## Crystals that contain oxygen: band gaps

The 9 crystals that contain oxygen in the table come with their band gaps. These are WC results from FLEUR. The crystal structures were relaxed beforehand with HSE06. The mean atomic mass is not a calculated result. It follows from the formula.

| crystal | structure | mean atomic mass (u) | band gap (eV) |
|---|---|---|---|
| BeO | P4_2/mnm | 12.5 | 7.1 |
| ZnO | wurtzite | 40.7 | 0.7 |
| ZrO2 | Pbcn | 41.1 | 4.3 |
| ZrO2 | rutile | 41.1 | 3.6 |
| ZrO2 | P4_2/nmc | 41.1 | 4.0 |
| La2MgTiO6 | R-3 | 44.6 | 3.3 |
| BaTiO3 | Amm2 | 46.6 | 2.4 |
| La2MgGeO6 | R-3 | 47.1 | 4.4 |
| LuAl2BiO6 | P4/mmm | 53.4 | 2.9 |

Of all entries, BeO has the largest band gap, 7.1 eV. ZnO has the smallest one, 0.7 eV. We see no clear pattern between mean atomic mass and band gap in this set. Compare ZnO and ZrO2 (P4_2/nmc). The mean atomic mass is almost equal (40.7 u and 41.1 u). The band gap is clearly different (0.7 eV and 4.0 eV). WC tends to give band gaps that are too small compared with measurements.